Computed minimum optical phonon frequency, electron–phonon coupling constant, formation energy and c-axis product of resistivity and mean free path of crystals that contain strontium

We run the unnamed code with PBEsol on 15 crystals that contain strontium and report their calculated minimum optical phonon frequency, electron–phonon coupling constant, formation energy and c-axis product of resistivity and mean free path in the table.

```
crystal,min. optical phonon at Γ (cm⁻¹),electron–phonon coupling λ,formation energy (eV/atom),c-axis product of resistivity and mean free path (×10⁻¹⁶ Ω m²)
SrRhGe3 (I4mm),104,0.41,-0.6331,14.21
SrGa2Pt3 (P6/mmm),49,0.30,-0.8698,7.18
SrAl2Ga2 (P-3m1),96,0.57,-0.1824,19.40
SrMg2InGe (I4mm),86,0.24,-0.4123,42.32
SrMg2AlIn (I4mm),91,0.36,-0.2183,15.01
SrGa2Ag3 (P6/mmm),60,0.54,-0.2650,10.95
SrSi2 (CdI2 type),157,0.25,-0.4160,39.85
SrMg2InSn (I4mm),70,0.21,-0.4173,48.56
SrCuAuGe2 (I-4m2),24,0.49,-0.4614,10.47
SrNiGe3 (I4mm),111,0.36,-0.5306,20.32
SrCdSi (P-6m2),94,0.45,-0.3512,31.35
SrSi2Sn2 (P-3m1),86,0.35,-0.1608,59.76
SrSi2 (R-3m),128,0.14,-0.3558,39.33
SrAgO2 (P4/mmm),93,0.21,-1.5519,651.74
SrCuPdGe2 (I-4m2),42,0.67,-0.5615,10.86
```

Crystals with a larger c-axis product of resistivity and mean free path mostly have a smaller electron–phonon coupling constant. An exception is SrAl2Ga2, whose c-axis product of resistivity and mean free path of 19.40 ×10⁻¹⁶ Ω m² is larger than that of SrGa2Pt3 (7.18 ×10⁻¹⁶ Ω m²), while its electron–phonon coupling constant, 0.57, is larger than that of SrGa2Pt3, 0.30. The electron–phonon coupling constant ranges from 0.14 for SrSi2 (R-3m) to 0.67 for SrCuPdGe2.